## Work function and mean nearest-neighbour distance of films with (001) faces

The following table gives the work function and mean nearest-neighbour distance of 8 films with (001) faces. The values are results of PBE calculations carried out in GPAW.

```
crystal,crystal structure,film,work function (eV),mean nearest-neighbour distance (Å)
Mg(001),fcc,20.3 Å,3.658,3.181
W3Mo4(001),C2/m,15.7 Å,3.804,2.665
NbW2Si6(001),C2/m,18.1 Å,4.246,2.584
ReTeS(001),F-43m,10.2 Å,4.625,2.472
Co(001),fcc,5.3 Å,4.689,2.467
Co2SiGe(001),P2_1,13.6 Å,4.469,2.316
TaNb2C3(001),Immm,14.3 Å,3.833,2.188
IrO2(001),rutile,8.0 Å,4.998,1.932
```

The mean nearest-neighbour distance ranges from 1.932 Å for IrO2(001) to 3.181 Å for Mg(001). The work function and the mean nearest-neighbour distance broadly run against each other: crystals whose work function is larger mostly have a smaller mean nearest-neighbour distance. A departure from this is found for ReTeS(001) and TaNb2C3(001). Although the work function of ReTeS(001) is larger (4.625 eV versus 3.833 eV), its mean nearest-neighbour distance is larger (2.472 Å versus 2.188 Å).